**Computed band gap, electron affinity and ionisation energy for single layers**

Below are the band gap, electron affinity and ionisation energy of 8 single layers. All values come from calculations with LDA in CP2K. Before these calculations, all structures were relaxed with PBEsol.

| crystal | band gap (eV) | electron affinity (eV) | ionisation energy (eV) |
|---|---|---|---|
| CoPS4 | 0.708 | 4.9 | 5.652 |
| AlCoP2S6 | 0.807 | 4.0 | 4.841 |
| MgMnH4O4 | 0.932 | 0.5 | 1.389 |
| MnH2O2 | 1.041 | 0.3 | 1.387 |
| AlGaP2S6 | 1.401 | 3.8 | 5.248 |
| GaTe | 1.454 | 4.0 | 5.483 |
| MgGeBr5Cl | 1.650 | 5.8 | 7.477 |
| MgH2O2 | 4.272 | 0.3 | 4.574 |

In general, a higher ionisation energy goes with a larger electron affinity in this table. With an ionisation energy of 5.248 eV, AlGaP2S6 exceeds AlCoP2S6 (4.841 eV) in this respect, yet the electron affinity of AlGaP2S6, 3.8 eV, is smaller than that of AlCoP2S6, 4.0 eV. Averaged over the 3 crystals that contain oxygen, the electron affinity comes to 0.4 eV. For the others the mean is 4.5 eV.